**On the formation energy and mean nearest-neighbour distance of crystals of space group P3m1 that contain nitrogen**

Below are formation energy and mean nearest-neighbour distance of 13 crystals of space group P3m1 that contain nitrogen, all computed with r2SCAN using VASP 6.6.1.

```
crystal      formation energy (eV/atom)  mean nearest-neighbour distance (Å)
MgGeN2                            −0.55                                 1.87
BAsPN                              0.28                                 1.81
Ga5BP2N4                          −0.44                                 1.93
CdSiSbN                            0.02                                 2.07
Ga5BAs2N4                         −0.33                                 1.94
HfTi4CrN6                         −1.76                                 2.13
ZrHf4NbN6                         −1.86                                 2.24
HfTiSnN3                          −1.21                                 2.19
Al3Ga2In3N8                       −0.74                                 1.96
Nb2CN                             −0.42                                 2.04
Ga5BSb2N4                         −0.22                                 1.97
Nb2VCN2                           −0.97                                 2.14
GaIn4B3N8                          0.00                                 1.79
```

The formation energy spans from −1.86 eV/atom for ZrHf4NbN6 to 0.28 eV/atom for BAsPN. A higher formation energy mostly goes with a smaller mean nearest-neighbour distance. An exception: CdSiSbN has the higher formation energy (0.02 eV/atom against −0.55 eV/atom for MgGeN2) but a larger mean nearest-neighbour distance (2.07 Å against 1.87 Å). In a further exception, the formation energy of Ga5BSb2N4 is higher than that of Ga5BP2N4, −0.22 eV/atom against −0.44 eV/atom, while its mean nearest-neighbour distance is larger, 1.97 Å against 1.93 Å. The series Ga5BP2N4 −0.44 eV/atom, Ga5BAs2N4 −0.33 eV/atom, Ga5BSb2N4 −0.22 eV/atom shows a formation energy that rises at every step down the group.